## Crystals of space group I4/mcm, calculated formation energy, mean nearest-neighbour distance and density

Listed here are 19 crystals of space group I4/mcm and their formation energy, mean nearest-neighbour distance and density, each value calculated by GPAW 26.7.0 with PBEsol.

| crystal | formation energy (eV/atom) | mean nearest-neighbour distance (Å) | density (g/cm³) |
|---|---|---|---|
| YAlO3 | −3.368 | 1.9630 | 5.43 |
| Na3SeO4F | −1.607 | 2.0001 | 3.30 |
| SrBiNO2 | −1.018 | 2.2324 | 7.70 |
| La5Si3 | −0.636 | 2.9738 | 6.06 |
| InTlSe2 | −0.487 | 2.8109 | 7.35 |
| ZnPbSe2 | −0.472 | 2.6658 | 7.89 |
| Ta5Ge3 | −0.418 | 2.6232 | 14.26 |
| InSe | −0.412 | 2.8008 | 6.13 |
| PdSi | −0.406 | 2.4290 | 5.78 |
| InTlTe2 | −0.319 | 3.0008 | 7.65 |
| W2B | −0.308 | 2.3739 | 17.27 |
| V5PbB2 | −0.270 | 2.2206 | 7.92 |
| Pd2B | −0.131 | 2.3169 | 10.71 |
| MnGe2 | −0.124 | 2.5134 | 7.84 |
| In2Cu | −0.035 | 2.7463 | 8.52 |
| CuPt2 | 0.108 | 2.4803 | 17.81 |
| MnCo2 | 0.300 | 2.2098 | 8.79 |
| CuRu2 | 0.458 | 2.3406 | 11.31 |
| Co2Ag | 0.799 | 2.2601 | 9.01 |

A higher formation energy generally goes with a higher density here, though not in every case. One exception: the formation energy of MnGe2 is higher than that of Ta5Ge3, −0.124 eV/atom against −0.418 eV/atom, yet its density, 7.84 g/cm³, is lower than 14.26 g/cm³.

The same holds for PdSi and SrBiNO2, with −0.406 eV/atom and −1.018 eV/atom for formation energy, and 5.78 g/cm³ and 7.70 g/cm³ for density. So PdSi combines the higher formation energy with the lower density. Ta5Ge3 and InSe have nearly equal formation energy (−0.418 eV/atom, −0.412 eV/atom) but clearly different density (14.26 g/cm³, 6.13 g/cm³).